## Computed maximum zone-centre phonon frequency without LO shift and mean nearest-neighbour distance of crystals with the half-Heusler structure

This table covers 6 crystals with the half-Heusler structure. Their maximum zone-centre phonon frequency without LO shift and mean nearest-neighbour distance were obtained from calculations with SCAN in GPAW.

| crystal | max. phonon at Γ, no LO shift (cm⁻¹) | mean nearest-neighbour distance (Å) |
|---|---|---|
| HfNiSi | 311.35 | 2.4802 |
| CsNaSe | 113.30 | 3.3986 |
| KNaSe | 154.82 | 3.1428 |
| ZrPtGe | 221.18 | 2.6484 |
| HfNiGe | 253.04 | 2.5033 |
| RbNaSe | 121.90 | 3.2624 |

CsNaSe shows the largest mean nearest-neighbour distance in the table (3.3986 Å), while HfNiSi shows the smallest mean nearest-neighbour distance (2.4802 Å). The order of the crystals by mean nearest-neighbour distance is the order by maximum zone-centre phonon frequency without LO shift turned around, with no entry out of place. In the series KNaSe 3.1428 Å, RbNaSe 3.2624 Å, CsNaSe 3.3986 Å, where one element moves down its group of the periodic table, the mean nearest-neighbour distance rises at each step.